### The work function and density of states near the Fermi level of films that contain carbon

This table covers 13 films that contain carbon. Their work function and density of states near the Fermi level were obtained from calculations with PBEsol in VASP 6.6.1. The calculations start from structures that had already been relaxed with PBE.

```
crystal	crystal structure	film	work function (eV)	DOS within 0.2 eV of the Fermi level (states/eV per atom)
Zr2TiC3(001)	Immm	9.7 Å	3.102	0.247
HfMoC(11-20)	P3m1	6.3 Å	3.431	0.709
GePb2C(11-20)	R3m	6.2 Å	3.510	0.367
NbC(10-10)	P6_3/mmc	12.8 Å	3.930	0.492
Ti4C3N(11-20)	R-3m	7.6 Å	3.939	0.332
TiC(110)	rock salt	10.7 Å	4.106	0.355
Sc2CN(110)	P4/mmm	4.6 Å	4.175	0.568
HfC(001)	rock salt	16.3 Å	4.228	0.130
Ge3C(11-20)	R3m	7.3 Å	4.295	0.232
Ta2WCN2(010)	Amm2	4.6 Å	4.393	0.968
SiGe4C3(11-20)	P3m1	8.4 Å	4.561	0.292
Si2GeC(11-20)	R3m	5.1 Å	4.840	0.328
SiC(10-10)	NiAs type	12.4 Å	5.990	0.357
```

The table shows no clear relation between the density of states near the Fermi level and the work function.